Crystals of space group Pmm2 and their computed densities of states near the Fermi level

We computed densities of states near the Fermi level with WC in FLEUR MaX-R8.1 for 12 crystals of space group Pmm2, and the table gives the results. Before these calculations, the crystal structures were relaxed with a different method, PBEsol. The mean atomic mass column is not a result of the calculations but follows from the formula.

```
crystal,mean atomic mass (u),DOS within 0.2 eV of the Fermi level (states/eV per atom)
Ag7Au,119.01,0.26
Ag3Sb,111.34,0.28
Ag7Pd,107.69,0.29
CoNiRu2,79.94,1.26
FeCo2Ni4Au,75.68,1.00
VWN2,65.70,0.46
V2W2CN3,65.45,0.29
NiCu3,62.33,0.55
Fe4Co3Ni,57.36,1.20
VCuSeS,56.38,0.40
AlCu3,54.41,0.28
Si2GeC,35.20,0.15
```

The density of states near the Fermi level runs from 0.15 states/eV per atom for Si2GeC up to 1.26 states/eV per atom for CoNiRu2. Knowing the mean atomic mass of a crystal here tells you little about its density of states near the Fermi level.